For 12 crystals of three elements we calculated the degree of spin polarisation near the Fermi level and net spin moment per atom with LAK, using VASP 6.6.1. The results are collected in the table below. Prior to these calculations, all structures were relaxed with rev-vdW-DF2.

<table>
<tr><th>crystal</th><th>degree of spin polarisation (%)</th><th>net moment per atom (μB)</th></tr>
<tr><td>ReMoSe4 (P-6m2)</td><td>98.83</td><td>0.167</td></tr>
<tr><td>ReWSe4 (P-6m2)</td><td>99.75</td><td>0.167</td></tr>
<tr><td>ReMoTe4 (P-6m2)</td><td>99.00</td><td>0.167</td></tr>
<tr><td>ReMoS4 (P-6m2)</td><td>96.99</td><td>0.168</td></tr>
<tr><td>VPtS4 (P2/m)</td><td>71.80</td><td>0.176</td></tr>
<tr><td>Re2Te3Se (P3m1)</td><td>95.58</td><td>0.333</td></tr>
<tr><td>CrPtS4 (P2/m)</td><td>18.67</td><td>0.432</td></tr>
<tr><td>TaFeTe4 (P2/m)</td><td>13.00</td><td>0.442</td></tr>
<tr><td>TaCrTe4 (P2/m)</td><td>16.04</td><td>0.464</td></tr>
<tr><td>V2TeSe2 (R3m)</td><td>92.70</td><td>0.812</td></tr>
<tr><td>CrFeI4 (Cm)</td><td>49.52</td><td>1.322</td></tr>
<tr><td>CrFeBr4 (Cm)</td><td>57.60</td><td>1.330</td></tr>
</table>

The highest degree of spin polarisation near the Fermi level in the table is that of ReWSe4 (99.75 %), and the lowest is that of TaFeTe4 (13.00 %). The degree of spin polarisation near the Fermi level broadly decreases as the net spin moment per atom increases across the table. CrFeBr4 and TaFeTe4 depart from this pattern: with 1.330 μB against 0.442 μB, CrFeBr4 has the larger net spin moment per atom, yet its degree of spin polarisation near the Fermi level of 57.60 % is higher than the 13.00 % found for TaFeTe4. The same holds for V2TeSe2 relative to CrPtS4. Although the net spin moment per atom of V2TeSe2 (0.812 μB) is larger than that of CrPtS4 (0.432 μB), the degree of spin polarisation near the Fermi level of V2TeSe2 (92.70 %) is higher than that of CrPtS4 (18.67 %). The degree of spin polarisation near the Fermi level grows with each step down the group in the series ReMoS4 96.99 %, ReMoSe4 98.83 %, ReMoTe4 99.00 %, in which all other elements are kept the same.